Calculated values of the shear modulus, elastic constant C44 and elastic constant C12 are reported for 15 crystals that contain silicon. Tblite 0.8.0 was used throughout, with GFN1-xTB as the method.

| crystal | structure | shear modulus (GPa) | C44 (GPa) | C12 (GPa) |
|---|---|---|---|---|
| Si5Ge2SnC4 | P3m1 | 57.9 | 40 | 68.4 |
| Si9Sn2C | P3 | 43.6 | 35 | 71.8 |
| NbSi3C4 | P-4m2 | 81.3 | 84 | 72.0 |
| SiGe3C2 | P3m1 | 15.1 | 1 | 74.2 |
| SiGe6Sn3 | R3m | 24.3 | 24 | 51.8 |
| SiGe3Sn6 | R3m | 14.8 | 12 | 48.2 |
| Co3PdSi4 | R3 | 54.8 | 59 | 135.8 |
| Si3Sn | R3m | 32.3 | 28 | 49.8 |
| Si4GePbN8 | R3m | 143.9 | 140 | 92.1 |
| SiSn7 | P-43m | 18.4 | 24 | 52.4 |
| Si6GePb | P3m1 | 26.0 | 22 | 48.0 |
| TiSi4GeN8 | I-4 | 76.8 | 98 | 153.3 |
| NbSi4C5 | I-4m2 | 90.0 | 95 | 68.0 |
| Co3RhSi4 | R3 | 65.3 | 71 | 135.0 |
| Si3Ge4Sn2C | R3m | 24.9 | 16 | 66.0 |

In most cases, the elastic constant C44 is higher where the shear modulus is higher. A deviation is observed for Si3Ge4Sn2C compared with SiSn7. Its shear modulus is higher (24.9 GPa against 18.4 GPa), but its elastic constant C44 (16 GPa) is lower than that of SiSn7 (24 GPa). The 7 crystals that contain tin have a mean elastic constant C44 of 26 GPa, compared with 71 GPa for the others.

Calculations of this kind do not establish whether all of these crystals can be made, and some of them exist only on paper.